**Minimum direct gaps of crystals of space group I-4 that contain phosphorus**

Table entries give the minimum direct gaps for 6 crystals of space group I-4 that contain phosphorus. These values come from WC calculations carried out in GPAW 26.7.0. Structural relaxation preceded these calculations and was done with PBEsol. The mean atomic mass is determined by the formula and does not depend on the calculations.

```
crystal    minimum direct gap (eV)  mean atomic mass (u)
BPO4                         8.009                 17.63
GaPO4                        5.139                 27.45
Al5AsP4                      1.823                 33.37
Ga5AsP4                      1.551                 54.74
MgCdSn2P4                    0.835                 62.25
In5AsP4                      0.340                 77.29
```

There is no exception: the sequence by minimum direct gap runs exactly counter to the sequence by mean atomic mass.